For 9 point defects in crystals that contain titanium, the maximum shift of a host atom and density of states near the Fermi level listed here were calculated with PBE, using Quantum ESPRESSO.

| crystal | crystal structure | defect | max. shift of a host atom (Å) | DOS within 0.4 eV of the Fermi level (states/eV per atom) |
|---|---|---|---|---|
| TiNb2MoN4 | P3m1 | Mo-on-Nb antisite (site 2 of 2), cell of 32 atoms | 0.019 | 0.4 |
| Ti2N | P4_2/mnm | H interstitial, cell of 25 atoms | 0.023 | 0.5 |
| TiAlNi2 | Heusler | Al vacancy, cell of 31 atoms | 0.039 | 0.8 |
| HfTiN | Cmmm | N vacancy (next to 4 Hf and 2 Ti), cell of 23 atoms | 0.052 | 0.6 |
| Ti2CN | P4/mmm | N vacancy, cell of 31 atoms | 0.112 | 0.3 |
| Ti4ZnSiC2 | P-6m2 | Ti vacancy (site 1 of 2), cell of 31 atoms | 0.133 | 0.6 |
| Ti3WSi4 | Pmm2 | Si-on-W antisite, cell of 32 atoms | 0.138 | 0.5 |
| TiRu | CsCl type | N interstitial, cell of 33 atoms | 0.377 | 0.3 |
| Ti4GaBiC2 | P-6m2 | Bi vacancy, cell of 31 atoms | 0.790 | 0.5 |

No clear connection between the maximum shift of a host atom and the density of states near the Fermi level appears in these data.